For 12 crystals of space group Pm, band gaps were computed with GPAW 26.7.0 at the PBE+D3(BJ) level and are collected below. All structures had previously been relaxed at the PBE level. Mean atomic masses follow directly from the chemical formulae and were not computed.

```
crystal      mean atomic mass (u)  band gap (eV)
Si5GeN8                     23.22           3.89
Si3Ge3N8                    29.59           3.09
Sr2Al3InS8                  44.82           3.04
Sr2AlIn3S8                  57.37           2.39
Zn8SeS7                     51.65           1.78
AlGa5As3P3                  57.77           1.00
AlIn3AsP3                   67.41           0.78
AlGa4In3As8                 78.11           0.00
AlGaIn2Sb4                 101.67           0.00
Si5GeP8                     32.92           0.00
GeSn4Pb3                   146.13           0.00
AlGa2InSb4                  96.04           0.00
```

On average, band gap is 0.25 eV for the 4 crystals that contain gallium and 1.87 eV for the rest. A higher mean atomic mass mostly goes with a smaller band gap, though not in every case. Compared with Si5GeP8, AlGa5As3P3 has a higher mean atomic mass (57.77 u versus 32.92 u) and yet a larger band gap (1.00 eV versus 0.00 eV).